### Maximum shift of a host atom, defect formation energy and outward shift of the neighbours across a set of point defects in crystals that contain magnesium

The table below lists the maximum shift of a host atom, defect formation energy and outward shift of the neighbours of 6 point defects in crystals that contain magnesium, all calculated with rev-vdW-DF2 in VASP 6.6.1.

```
crystal    crystal structure                                                     defect  max. shift of a host atom (Å)  defect formation energy (eV)  mean outward shift of neighbours (Å)
MgPb3O4                 P4mm                  O vacancy (2-fold site), cell of 31 atoms                            0.1                          4.76                                 0.070
MgSnO2                    Pm                  O vacancy (site 4 of 6), cell of 23 atoms                            0.3                          4.23                                -0.047
Mg2CdSnO4                 Pm  O vacancy (next to 1 Cd, 1 Mg and 2 Sn), cell of 31 atoms                            0.5                          3.31                                -0.089
Mg3H4O5                P-3m1                  H vacancy (site 2 of 2), cell of 47 atoms                            0.4                          2.85                                -0.202
MgO                rock salt                               Mg vacancy, cell of 31 atoms                            0.1                          2.65                                 0.099
MgSn3O4                 I4mm          Mg-on-Sn antisite (site 2 of 2), cell of 32 atoms                            0.1                         -1.92                                 0.067
```

In these crystals, a larger outward shift of the neighbours generally goes along with a smaller maximum shift of a host atom. The trend does not hold for every pair. For the O vacancy in Mg2CdSnO4 the outward shift of the neighbours is -0.089 Å, larger than the -0.202 Å of the H vacancy in Mg3H4O5, but the maximum shift of a host atom of the O vacancy in Mg2CdSnO4 is 0.5 Å, which is larger than the 0.4 Å found for the H vacancy in Mg3H4O5.